Calculated mean nearest-neighbour distance and density for crystals that contain manganese

For this table we calculated the mean nearest-neighbour distance and density of 11 crystals that contain manganese, using MACE-MPA-0 as implemented in MACE 0.3.16. The mean atomic mass column needs no calculation of its own, since the formula fixes it.

| crystal | structure | mean nearest-neighbour distance (Å) | density (g/cm³) | mean atomic mass (u) |
|---|---|---|---|---|
| MnFeC2O6 | R-3 | 1.482 | 3.6 | 23.1 |
| MgMnCdO3 | P3m1 | 2.069 | 4.6 | 39.9 |
| MnZn4Se5 | R3m | 2.496 | 4.9 | 71.1 |
| MnNiSi | Pnma | 2.333 | 6.5 | 47.2 |
| MnFe2Si | Heusler | 2.416 | 7.4 | 48.7 |
| Mn3Cu3Sn2 | P-6m2 | 2.666 | 8.2 | 74.1 |
| Mn3GaCo4 | I4_1/amd | 2.485 | 8.2 | 58.8 |
| Mn2CoIrGe2 | P-6m2 | 2.480 | 10.3 | 84.4 |
| Mn3Fe5Pt2 | R-3m | 2.461 | 10.8 | 83.4 |
| Mn5ZnIr2 | Amm2 | 2.607 | 11.7 | 90.6 |
| Mn3AlPt4 | Im-3m | 2.687 | 13.5 | 121.5 |

If you sort by mean nearest-neighbour distance, Mn3AlPt4 comes out on top with 2.687 Å, while MnFeC2O6 sits at the bottom with 1.482 Å. There is a general trend in the table for the mean atomic mass to be higher where the mean nearest-neighbour distance is larger. One exception is MnZn4Se5. Its mean nearest-neighbour distance is larger than that of Mn2CoIrGe2 (2.496 Å against 2.480 Å), yet its mean atomic mass is lower (71.1 u against 84.4 u). Although Mn3Cu3Sn2 and Mn3AlPt4 match closely in mean nearest-neighbour distance, at 2.666 Å and 2.687 Å, they differ clearly in mean atomic mass, at 74.1 u and 121.5 u.